**Computed ionisation energy and band gap of films with (110) faces**

Here we look at 8 films with (110) faces. For each one the table gives ionisation energy and band gap, calculated with vdW-DF-C09 using SIESTA 5.4.2. A different method, PBEsol, was used to relax the structures first.

<table>
<tr><th>crystal</th><th>crystal structure</th><th>film</th><th>ionisation energy (eV)</th><th>band gap (eV)</th></tr>
<tr><td>ScAuSn(110)</td><td>half-Heusler</td><td>4.5 Å</td><td>3.99</td><td>0.41</td></tr>
<tr><td>Sc3In2N5(110)</td><td>I4/mmm</td><td>4.5 Å</td><td>4.03</td><td>0.61</td></tr>
<tr><td>Rb3I2Br(110)</td><td>P4/mmm</td><td>6.0 Å</td><td>4.83</td><td>3.75</td></tr>
<tr><td>RbInS2(110)</td><td>I-42d</td><td>10.4 Å</td><td>4.97</td><td>2.13</td></tr>
<tr><td>Ga2AsP(110)</td><td>–</td><td>8 Å, As at the surface</td><td>5.00</td><td>0.98</td></tr>
<tr><td>Ga2PN(110)</td><td>–</td><td>8 Å, N at the surface</td><td>5.04</td><td>0.15</td></tr>
<tr><td>GaP(110)</td><td>zinc blende</td><td>17.3 Å</td><td>5.17</td><td>0.98</td></tr>
<tr><td>ZrHfO4(110)</td><td>I4_1/a</td><td>5.4 Å</td><td>5.26</td><td>2.84</td></tr>
</table>

The band gap is largest for Rb3I2Br(110) (3.75 eV) and smallest for Ga2PN(110) (0.15 eV). Knowing the band gap of a crystal here tells us little about its ionisation energy. The two are not clearly related. Averaged over the 3 crystals that contain gallium, the band gap is 0.70 eV. Averaged over all other crystals, it is 1.95 eV.